My calculations with LDA in VASP gave the volume per atom, density and minimum direct gap of the 16 crystals that contain tungsten shown in the table. The mean atomic mass in the table is not a result of my calculations. It follows directly from the formula of each crystal. Since LDA usually underestimates volumes slightly, the densities I report are probably slightly too high.

| crystal | volume per atom (Å³) | density (g/cm³) | mean atomic mass (u) | minimum direct gap (eV) |
|---|---|---|---|---|
| MgWO4 (P2/c) | 10.6 | 7.084 | 45.36 | 3.31 |
| Sr2MgWO6 (I4/m) | 11.9 | 6.668 | 47.94 | 3.04 |
| TiZnWO6 (Cm) | 11.3 | 6.404 | 43.68 | 2.59 |
| WS2 (P6_3/mmc) | 17.2 | 7.979 | 82.65 | 1.89 |
| WMoS4 (P-3m1) | 17.1 | 6.602 | 68.01 | 1.60 |
| WO3 (ReO3 type) | 13.6 | 7.067 | 57.96 | 1.59 |
| WO3 (P2_1/c) | 13.0 | 7.380 | 57.96 | 1.58 |
| WTeSe (R3m) | 22.0 | 9.839 | 130.14 | 1.45 |
| WTeO6 (P4mm) | 13.4 | 6.295 | 50.93 | 1.43 |
| WTeSe (P-3m1) | 21.9 | 9.882 | 130.14 | 1.39 |
| W4Se5S3 (Pm) | 18.7 | 9.086 | 102.20 | 1.17 |
| ZrWO5 (Pmn2_1) | 14.1 | 5.993 | 50.72 | 1.06 |
| WSnO5 (Pmn2_1) | 13.8 | 6.583 | 54.65 | 1.01 |
| WTeSe (P-6m2) | 21.8 | 9.907 | 130.14 | 0.76 |
| W3MoO12 (Cmmm) | 13.6 | 6.423 | 52.47 | 0.23 |
| W3MoO12 (P4/mmm) | 13.6 | 6.423 | 52.47 | 0.22 |

As far as I can see, the volume per atom tends to be larger where the mean atomic mass is higher, with some exceptions. An example that breaks the pattern is WO3 (P2_1/c) compared with ZrWO5. Its mean atomic mass (57.96 u) is higher than that of ZrWO5 (50.72 u), and still its volume per atom (13.0 Å³) is smaller than the 14.1 Å³ of ZrWO5.

I found the largest volume per atom for WTeSe (R3m), at 22.0 Å³, while the smallest belongs to MgWO4, at 10.6 Å³. I split the table into the 4 crystals that contain selenium and the rest. The first group has a mean volume per atom of 21.1 Å³, the second one of 13.6 Å³.